## Data brief on crystals of space group Cm: density, longitudinal speed of sound, band gap and shear modulus

This brief covers 10 crystals of space group Cm. The density, longitudinal speed of sound, band gap and shear modulus in the table come from my PBEsol calculations in the unnamed code.

| crystal | density (g/cm³) | longitudinal speed of sound (km/s) | band gap (eV) | shear modulus (GPa) |
|---|---|---|---|---|
| Si9GeSn2 | 3.48 | 6.5 | 0.2 | 50.8 |
| Mg2Zr3TiO10 | 4.28 | 7.4 | 3.4 | 60.9 |
| Sc2NbSbO8 | 4.39 | 7.2 | 3.2 | 51.6 |
| AlGa5As3P3 | 4.48 | 5.6 | 1.0 | 46.9 |
| AlGa3GeSb2Te | 5.12 | 4.2 | 0.3 | 30.0 |
| Zn2AlAgSO3 | 5.24 | 5.3 | 0.4 | 28.2 |
| In6SbAs4P | 5.50 | 4.0 | 0.0 | 24.9 |
| Al2GaCd3Bi3Te3 | 6.18 | 3.3 | 0.0 | 18.2 |
| AlGa2Cd3Bi3Te3 | 6.36 | 3.2 | 0.0 | 18.1 |
| LuY3O6 | 6.83 | 5.7 | 4.1 | 48.7 |

Of all entries, Mg2Zr3TiO10 shows the highest shear modulus, 60.9 GPa. At the other end is AlGa2Cd3Bi3Te3, with 18.1 GPa. On the whole, the longitudinal speed of sound follows the shear modulus: a higher shear modulus mostly comes with a higher longitudinal speed of sound. Compare AlGa3GeSb2Te with Zn2AlAgSO3: AlGa3GeSb2Te has the higher shear modulus (30.0 GPa versus 28.2 GPa), but a longitudinal speed of sound (4.2 km/s) that is lower than that of Zn2AlAgSO3 (5.3 km/s). Mean shear modulus: 22.1 GPa for the 3 crystals that contain tellurium, 44.6 GPa for all others.